The following table gives the formation energy and elastic constant C12 for 10 crystals of space group I4/mmm. Every entry is the result of a PET-MAD-S 1.6 calculation performed with UPET 0.3.1. These results do not tell us which of the crystals can be made in practice. Several of them exist only as calculated structures.

```
crystal	formation energy (eV/atom)	C12 (GPa)
Ti2MoCN2	-1.27	282.37
Hf4WN5	-1.48	253.09
Zr2NbMo2C5	-0.49	234.51
Hf4TaN5	-1.73	231.76
Zr3CN2	-1.72	162.63
Cu2Sn	0.13	92.17
Al2InN3	-0.76	68.81
Zn2CdBr4F2	-1.46	24.16
Na4MgTe2Br2	-1.33	21.01
K2Na3Br5	-1.95	15.94
```

Of the crystals in the table, Cu2Sn has the highest formation energy, 0.13 eV/atom, and K2Na3Br5 the lowest, -1.95 eV/atom. I can see no clear relation between formation energy and elastic constant C12 in this table.